# Calculated maximum shift of a host atom and maximum gap near the Fermi level of lithium interstitials in crystals that contain carbon

This table lists 6 lithium interstitials in crystals that contain carbon together with their maximum shift of a host atom and maximum gap near the Fermi level, each computed with GFN1-xTB as implemented in tblite 0.8.0.

```
crystal  crystal structure                                                                    defect  max. shift of a host atom (Å)  max. gap near the Fermi level (eV)
C                  diamond                                         Li interstitial, cell of 33 atoms                           0.11                                 5.8
GeC7                 P-43m                                         Li interstitial, cell of 65 atoms                           0.18                                 4.3
GeC3                 P-4m2                                         Li interstitial, cell of 33 atoms                           0.15                                 2.8
Si7SnC8                 Pm                                         Li interstitial, cell of 33 atoms                           0.09                                 2.1
SiC                  I-4m2  Li interstitial, +1% biaxial strain in the (001) plane, cell of 33 atoms                           0.09                                 1.8
Si4SnC5               P3m1                                         Li interstitial, cell of 31 atoms                           0.09                                 1.6
```

A mean maximum shift of a host atom of 0.09 Å is obtained for the 3 crystals that contain silicon, as opposed to 0.15 Å for the rest of the set. In broad terms, the maximum shift of a host atom tends to be larger where the maximum gap near the Fermi level is larger. One exception is the Li interstitial in C relative to the Li interstitial in GeC7. The maximum gap near the Fermi level is 5.8 eV for the Li interstitial in C and 4.3 eV for the Li interstitial in GeC7, but the maximum shift of a host atom of the Li interstitial in C, 0.11 Å, is smaller than the 0.18 Å of the Li interstitial in GeC7.